For 11 crystals of space group R-3m that contain antimony, the minimum optical phonon frequency and elastic constant C11 given here come from PET-OMat-S calculations run in UPET.

| crystal | min. optical phonon at Γ (cm⁻¹) | C11 (GPa) |
|---|---|---|
| Mn2InNi4Sb | 56.3 | 212.5 |
| Lu2BiSb | 75.8 | 92.4 |
| AuSbS2 | 54.8 | 87.3 |
| Bi2SbCl | 58.2 | 86.8 |
| La2BiSb | 83.1 | 78.6 |
| HgSbS2 | 47.9 | 75.6 |
| SnSb2Te2Se2 | 35.7 | 67.3 |
| Mg2SbBr | -55.9 | 63.4 |
| Fe2SbBr | -86.2 | 52.0 |
| Na4HgSb2 | 22.5 | 32.5 |
| K5AuSb2 | 36.0 | 29.2 |

A higher elastic constant C11 generally goes with a higher minimum optical phonon frequency across these crystals. The tendency does not hold for Mn2InNi4Sb and La2BiSb. With a higher elastic constant C11 (212.5 GPa against 78.6 GPa), Mn2InNi4Sb still has a lower minimum optical phonon frequency (56.3 cm⁻¹ against 83.1 cm⁻¹).

In the phonon frequencies listed here, a negative value stands for an imaginary frequency. Such a mode shows that the structure is unstable as given.